Here we look at 7 crystals of space group Imma. Their density and volume per atom were calculated with PET-OMAD-S, using UPET, and are collected in the table. The mean atomic mass in the table is simply derived from the formula of each crystal.

| crystal | density (g/cm³) | volume per atom (Å³) | mean atomic mass (u) |
|---|---|---|---|
| KHg2 | 8.13 | 30.0 | 146.8 |
| ZrNbW | 10.81 | 18.8 | 122.7 |
| ZrTaW | 13.62 | 18.5 | 152.0 |
| ZrVW | 10.59 | 17.0 | 108.7 |
| CdCuAg | 9.62 | 16.3 | 94.6 |
| ZrAlCu | 6.34 | 15.9 | 60.6 |
| Zr2CN | 7.07 | 12.2 | 52.1 |

In this set, no crystal has a volume per atom above that of KHg2 (30.0 Å³), and none has one below that of Zr2CN (12.2 Å³). If we order the crystals by volume per atom, the mean atomic mass mostly increases along the list as well. Check KHg2 and ZrTaW for yourself. KHg2 has the larger volume per atom (30.0 Å³, against 18.5 Å³ for ZrTaW), yet its mean atomic mass (146.8 u) is lower than that of ZrTaW (152.0 u). When one element is replaced by the one below it, the volume per atom does not always change the same way (ZrVW 17.0 Å³, ZrNbW 18.8 Å³, ZrTaW 18.5 Å³).